**Fermi velocity and volume per atom in crystals that contain tellurium**

Below are 8 crystals that contain tellurium. For each, the Fermi velocity and volume per atom are given. The values come from r2SCAN+D3(BJ) calculations in the unnamed plane-wave code.

| crystal | structure | mean Fermi velocity (×10⁵ m/s) | volume per atom (Å³) |
|---|---|---|---|
| HfTe2 | CdI2 type | 3.6 | 30.8 |
| NbTe2 | R3m | 2.6 | 26.9 |
| SnTeS | R3m | 6.0 | 26.7 |
| TiTe2 | R3m | 2.0 | 27.6 |
| TaTeS | R3m | 2.4 | 23.2 |
| SiTe2 | CdI2 type | 5.2 | 27.8 |
| CuTe | Pmmn | 6.9 | 22.5 |
| NbTeS | R3m | 2.0 | 23.2 |

The volume per atom is almost equal for TiTe2 (27.6 Å³) and SiTe2 (27.8 Å³). The Fermi velocity is not: 2.0 ×10⁵ m/s against 5.2 ×10⁵ m/s. The volume per atom does not predict the Fermi velocity here. No clear tendency is visible.